# Calculated outward shift of the neighbours, defect formation energy, density of states near the Fermi level and maximum shift of a host atom for point defects in crystals that contain rhodium

Each row holds one of 8 point defects in crystals that contain rhodium, with its outward shift of the neighbours, defect formation energy, density of states near the Fermi level and maximum shift of a host atom as calculated by r2SCAN in VASP.

| crystal | crystal structure | defect | mean outward shift of neighbours (Å) | defect formation energy (eV) | DOS within 0.4 eV of the Fermi level (states/eV per atom) | max. shift of a host atom (Å) |
|---|---|---|---|---|---|---|
| Al3NiRh2 | P-3m1 | Rh vacancy, cell of 35 atoms | -0.083 | 1.7 | 0.449 | 0.092 |
| Rh | fcc | Rh vacancy, cell of 26 atoms | -0.033 | 2.2 | 1.422 | 0.033 |
| Al2RhIr | P4/mmm | Al vacancy, cell of 31 atoms | 0.013 | 2.2 | 0.153 | 0.068 |
| Al4NiRhRu2 | Pmm2 | Ni-on-Al antisite (next to 6 Al, 2 Rh and 6 Ru), cell of 32 atoms | -0.015 | 2.3 | 0.329 | 0.036 |
| Al2CoRh | P4/mmm | Al-on-Rh antisite, cell of 32 atoms | 0.016 | 2.4 | 0.285 | 0.073 |
| Rh3Pb2Se2 | R-3m | Se vacancy, cell of 27 atoms | -0.061 | 2.6 | 0.509 | 0.193 |
| LaRh3B2 | P6/mmm | Rh vacancy, cell of 35 atoms | 0.045 | 2.9 | 0.438 | 0.104 |
| RhB | NiAs type | Rh-on-B antisite, cell of 32 atoms | 0.184 | 5.1 | 0.309 | 0.244 |

The outward shift of the neighbours and the defect formation energy tend to rise together: a larger outward shift of the neighbours usually comes with a higher defect formation energy. Compare the Al vacancy in Al2RhIr with the Se vacancy in Rh3Pb2Se2: the Al vacancy in Al2RhIr has a larger outward shift of the neighbours (0.013 Å against -0.061 Å), and still its defect formation energy is lower (2.2 eV against 2.6 eV). At 5.1 eV, the defect formation energy of the Rh-on-B antisite in RhB is the highest in the table. The Rh vacancy in Al3NiRh2 sits at the other end with 1.7 eV.

The data set treats every defect as neutral and takes the pure elements as the source and sink of exchanged atoms.